Below you'll find band gaps for 7 crystals with the half-Heusler structure. These are calculated values (LDA, run in Elk 10.4.9). The crystal structures were relaxed beforehand with a different method, PBE. The values for mean atomic mass follow from the formula alone and weren't calculated.

```
crystal	mean atomic mass (u)	band gap (eV)
ZrPtGe	119.64	1.189
ScPtSb	120.60	0.490
ScPdSb	91.05	0.289
VFeSb	76.18	0.275
ScNiSb	75.14	0.263
MgCuN	33.95	0.000
MgAuN	78.43	0.000
```

- Going down the group in ScNiSb 0.263 eV, ScPdSb 0.289 eV, ScPtSb 0.490 eV, the band gap rises with each step.
- There is a general tendency for the mean atomic mass to be higher where the band gap is larger, with some exceptions.
- One exception is ScNiSb compared with MgAuN: the band gap of ScNiSb is larger (0.263 eV against 0.000 eV), but its mean atomic mass is lower, at 75.14 u against 78.43 u.